**Band gaps for a set of crystals of space group Pm-3m**

Below are the band gaps for 7 crystals of space group Pm-3m, calculated with PBEsol+D3(BJ) as implemented in GPAW 26.7.0. The crystal structures were relaxed beforehand with PBE. The mean atomic mass does not depend on the calculations at all, as it is fixed by the formula.

\begin{tabular}{lrr}
\hline
crystal & mean atomic mass (u) & band gap (eV) \\
\hline
Lu4Se3S & 121.1 & 0.0 \\
Lu4SeS3 & 109.4 & 0.0 \\
ZnSn3O4 & 60.7 & 0.0 \\
BaSr3F8 & 46.0 & 6.3 \\
Sr3CdF8 & 43.9 & 4.6 \\
Sr3CaF8 & 37.9 & 6.5 \\
Mg3ZnO4 & 25.3 & 2.1 \\
\hline
\end{tabular}

The 3 crystals that contain fluorine have a mean band gap of 5.8 eV, against 0.5 eV for the rest. On the whole, a larger band gap goes along with a lower mean atomic mass in this set. This does not hold for BaSr3F8 and Mg3ZnO4: the band gap of BaSr3F8 is larger (6.3 eV compared with 2.1 eV), but its mean atomic mass is higher, 46.0 u against 25.3 u.